For 16 crystals that contain zinc, the formation energy and mean nearest-neighbour distance were calculated with MACE-MPA-0 in MACE 0.3.16. The values are given below.

```
crystal	formation energy (eV/atom)	mean nearest-neighbour distance (Å)
Mn3ZnAl5Cu3 (P4mm)	-0.221	2.597
MnZn4Ni3 (P4/mmm)	-0.177	2.539
ZnAs (Pbca)	-0.116	2.483
HfZnCu2Se4 (I-4)	-0.611	2.470
Cs2Zn3SeN2 (P6/mmm)	-0.142	2.459
MgZn5TeSe3S2 (Pm)	-0.759	2.444
Nb4ZnPbC2 (P-6m2)	-0.341	2.393
MgZnS2 (Cm)	-1.115	2.386
ZnBeTeSe (R3m)	-0.581	2.363
Zn2SiGeP4 (Pc)	-0.275	2.312
ScZnGaC2 (P-4m2)	0.406	2.238
Mg2ZnCdO4 (I4/mmm)	-1.975	2.167
Mg3Zn2Cd3O8 (Pmm2)	-1.802	2.149
MgZnO2 (P-3m1)	-2.133	2.141
MgZn3Cd3O7 (Cm)	-1.536	2.059
Zn3CdO4 (P-4m2)	-1.446	2.037
```

ScZnGaC2 has the highest formation energy (0.406 eV/atom) and MgZnO2 the lowest formation energy (-2.133 eV/atom). A higher formation energy tends to go with a larger mean nearest-neighbour distance, though not in every case. Against the tendency, the mean nearest-neighbour distance of ScZnGaC2 is smaller than that of HfZnCu2Se4 (2.238 Å against 2.470 Å), although ScZnGaC2 has the higher formation energy (0.406 eV/atom against -0.611 eV/atom). Split by whether they contain oxygen, the crystals give mean formation energies of -1.778 eV/atom (5 crystals) and -0.357 eV/atom (the rest).